### Elemental crystals: bulk modulus, elastic constant C44 and volume per atom

The table lists 19 elemental crystals with their bulk modulus, elastic constant C44 and volume per atom. All values were calculated with SevenNet-l3i5 in SevenNet.

```
crystal,structure,bulk modulus (GPa),C44 (GPa),volume per atom (Å³)
Fe,fcc,122.9,174.3,10.658
Ni,fcc,216.5,123.8,10.832
Co,fcc,99.5,116.8,10.939
Cr,bcc,256.3,107.4,11.610
Fe,bcc,103.1,100.2,11.483
Cu,fcc,155.4,63.3,11.791
Tc,fcc,294.4,63.0,14.644
Si,diamond,92.5,57.3,20.421
Cu,P6_3/mmc,157.7,39.6,11.784
Ag,fcc,93.2,29.7,18.069
Th,fcc,57.3,22.2,32.116
Ta,bcc,196.8,17.4,18.326
Mo,bcc,271.6,16.6,15.949
Ti,fcc,110.7,16.1,17.331
Al,fcc,75.9,15.7,16.469
Ca,fcc,15.3,10.8,42.275
Sb,Pm-3m,52.9,10.7,30.040
Sn,diamond,26.8,6.0,36.825
Bi,Pm-3m,50.5,5.3,35.176
```

Crystals with a higher bulk modulus tend to have a smaller volume per atom. The rule is not strict. Tc is an exception. Its bulk modulus is higher than that of Fe (fcc) (294.4 GPa against 122.9 GPa). Yet its volume per atom is larger: 14.644 Å³ against 10.658 Å³. Another counter-example is Ta compared with Co. The higher bulk modulus belongs to Ta, with 196.8 GPa against 99.5 GPa. Even so, Ta has a volume per atom of 18.326 Å³, which is larger than the 10.939 Å³ of Co. Of all the crystals here, Tc has the highest bulk modulus: 294.4 GPa. At the other end sits Ca, with 15.3 GPa.